## Band gaps of crystals of space group P-4m2 that contain selenium: calculated values

Below, 7 crystals of space group P-4m2 that contain selenium are listed together with their band gaps, which were obtained from r2SCAN calculations in VASP. Relaxation of the crystal structures was carried out earlier with PBEsol. The mean atomic mass in the table is not a result of the calculations but follows from the formula.

| crystal | mean atomic mass (u) | band gap (eV) |
|---|---|---|
| Zn2SeS | 60.4 | 2.2 |
| ZnCdSe2 | 83.9 | 1.4 |
| Cd2SeS | 84.0 | 1.3 |
| Pb2TeSe | 155.2 | 0.4 |
| HfSn3Se8 | 97.2 | 0.0 |
| ZrHf2NbSe8 | 97.7 | 0.0 |
| Hg2SeS | 128.1 | 0.0 |

The band gap is seen to fall at every step of the series Zn2SeS 2.2 eV, Cd2SeS 1.3 eV, Hg2SeS 0.0 eV, in which a single element is replaced by the next one down its group. A tendency is seen for the mean atomic mass to fall as the band gap rises: a larger band gap mostly goes with a lower mean atomic mass. This tendency is not followed by Pb2TeSe and HfSn3Se8. Although Pb2TeSe has the larger band gap (0.4 eV, compared with 0.0 eV for HfSn3Se8), its mean atomic mass of 155.2 u is higher than the 97.2 u of HfSn3Se8.